Calculated mean nearest-neighbour distance and density of crystals that contain oxygen

This table gives calculated mean nearest-neighbour distance and density for 10 crystals that contain oxygen. The calculations used r2SCAN and were run in VASP.

```
crystal,mean nearest-neighbour distance (Å),density (g/cm³)
Pt2O (CdI2 type),2.3297,16.736
ZrHf2TiO2 (C2/m),2.2689,9.913
BaZr2PbO6 (Amm2),2.1707,6.994
Zr3HfO8 (P-43m),2.0851,7.229
Mg5CdO6 (P-6m2),2.0563,3.826
MgSnO3 (P4mm),2.0021,4.644
Sc2TiAlO6 (P4/mmm),1.9927,4.210
CaTiO3 (R-3),1.9690,3.706
IrWO6 (P4/mmm),1.8881,7.244
TiO2 (C2/m),1.8563,3.699
```

- The density mostly goes up with the mean nearest-neighbour distance.
- Compare Mg5CdO6 and IrWO6. The mean nearest-neighbour distance is 2.0563 Å for Mg5CdO6 and 1.8881 Å for IrWO6, so Mg5CdO6 has the larger mean nearest-neighbour distance. Still, its density of 3.826 g/cm³ is lower than the 7.244 g/cm³ of IrWO6.
- By mean nearest-neighbour distance, Pt2O comes out on top with 2.3297 Å and TiO2 at the bottom with 1.8563 Å.